**Values of change in volume per atom and distance to the site's neighbours in copper-doped crystals**

Calculated change in volume per atom and distance to the site's neighbours (method r2SCAN, code VASP) are tabulated for 17 copper-doped crystals.

| crystal | crystal structure | defect | change in volume (%) | mean distance to neighbours (Å) |
|---|---|---|---|---|
| MnCo | CsCl type | Cu-doped, cell of 32 atoms | 1.42 | 2.5241 |
| Ni3S4 | Fd-3m | Cu-doped, cell of 28 atoms | 1.14 | 2.2378 |
| CaCo2As2 | I4/mmm | Cu-doped, cell of 25 atoms | 0.90 | 2.4259 |
| ZnO | rock salt | Cu-doped, cell of 32 atoms | 0.10 | 2.1363 |
| AlB2 | P6/mmm | Cu-doped, cell of 24 atoms | −0.26 | 2.3836 |
| K2PtC2 | P-3m1 | Cu-doped, cell of 30 atoms | −0.28 | 1.8872 |
| RuReB4 | P-6m2 | Cu-doped, cell of 24 atoms | −0.29 | 2.2174 |
| NiSi2 | fluorite | Cu-doped, cell of 48 atoms | −0.33 | 2.4552 |
| GaIr | CsCl type | Cu-doped, cell of 32 atoms | −0.42 | 2.5747 |
| BaPd2 | cubic Laves | Cu-doped, cell of 24 atoms | −0.50 | 2.7444 |
| Ag3Pt | Cu3Au type | Cu-doped, cell of 32 atoms | −0.53 | 2.8394 |
| CaPt2 | cubic Laves | Cu-doped, cell of 24 atoms | −0.69 | 2.6343 |
| Cs2PtF6 | Fm-3m | Cu-doped, cell of 36 atoms | −0.73 | 1.8752 |
| LiZn3 | P6_3/mmc | Cu-doped, cell of 24 atoms | −0.97 | 2.6747 |
| MgH2 | rutile | Cu-doped, cell of 48 atoms | −1.93 | 1.7735 |
| SnO2 | P4_2/mnm | Cu-doped, cell of 24 atoms | −1.94 | 1.9757 |
| Li4Mg3Cd | R-3m | Cu-doped, cell of 32 atoms | −2.78 | 2.7607 |

Of all entries, the change in volume per atom is largest for Cu-doped MnCo, at 1.42 %, and smallest for Cu-doped Li4Mg3Cd, at −2.78 %. Sorting by distance to the site's neighbours leaves the change in volume per atom without a recognizable pattern. With almost equal distances to the site's neighbours, 2.7444 Å and 2.7607 Å, Cu-doped BaPd2 and Cu-doped Li4Mg3Cd still differ clearly in change in volume per atom: −0.50 % against −2.78 %.